**Computed density and volume per atom for a set of crystals that contain titanium**

Using SevenNet with SevenNet-l3i5, I calculated the density and volume per atom of 10 crystals that contain titanium, and these are the values. The mean atomic mass is not a calculated result but follows from the formula.

```
crystal    structure  density (g/cm³)  mean atomic mass (u)  volume per atom (Å³)
Zr2TiSi      Heusler             5.82                 64.60                 18.44
Ba2TiSnS6       P4mm             3.92                 63.36                 26.85
TiInCo2N      P4/mmm             7.93                 58.91                 12.33
ZrTi2PbO6        R32             6.72                 49.02                 12.12
BaSrTi2O6         Cm             5.35                 41.67                 12.94
TiSnO4        Pmn2_1             5.47                 38.43                 11.66
KTiS2           R-3m             2.96                 37.77                 21.19
TiAl            R-3m             3.73                 37.42                 16.66
Zr2TiO6         C222             2.49                 36.26                 24.15
TiO2          P3_221             2.19                 26.62                 20.20
```

Of all entries, TiInCo2N shows the highest density, at 7.93 g/cm³, while the lowest density belongs to TiO2, at 2.19 g/cm³. As a tendency, I see a higher mean atomic mass in the crystals whose density is higher.

Compared with Zr2TiSi, TiInCo2N has a higher density (7.93 g/cm³ against 5.82 g/cm³) and still a mean atomic mass that is lower (58.91 u against 64.60 u). More room per atom explains why Zr2TiSi is less dense than TiInCo2N. Its volume per atom of 18.44 Å³, against 12.33 Å³, more than makes up for its heavier atoms.